# Antimony-doped crystals: maximum atomic spin moment and substitution energy

For 7 antimony-doped crystals, the maximum atomic spin moment and substitution energy were calculated at the r2SCAN+D3(BJ)-ATM level using the unnamed plane-wave code. The results are collected in the following table.

```
crystal      crystal structure                      defect  max. spin moment of an atom (μB)  substitution energy (eV)
ZnCu2SiS4               Pmn2_1  Sb-doped, cell of 32 atoms                              0.17                      2.71
Cu2AgPS4                Pmn2_1  Sb-doped, cell of 32 atoms                              0.17                      2.19
MgCu2SiS4               Pmn2_1  Sb-doped, cell of 32 atoms                              0.18                      2.77
Cu3PS4                  Pmn2_1  Sb-doped, cell of 32 atoms                              0.18                      2.31
ZrO2                    P2_1/c  Sb-doped, cell of 48 atoms                              0.19                      8.06
KZn2BBr2O3                 R32  Sb-doped, cell of 63 atoms                              0.20                      3.87
Zn5Cd2Se2S5                R3m  Sb-doped, cell of 42 atoms                              0.25                      3.35
```

Averaged over the 4 crystals that contain copper, the maximum atomic spin moment is 0.17 μB, compared with 0.21 μB for the remaining crystals. Crystals with a larger maximum atomic spin moment tend to have a higher substitution energy as well. Compare Sb-doped Zn5Cd2Se2S5 and Sb-doped ZrO2: the maximum atomic spin moment is 0.25 μB for Sb-doped Zn5Cd2Se2S5 and 0.19 μB for Sb-doped ZrO2, so Sb-doped Zn5Cd2Se2S5 has the larger maximum atomic spin moment. Its substitution energy, however, is lower: 3.35 eV against 8.06 eV.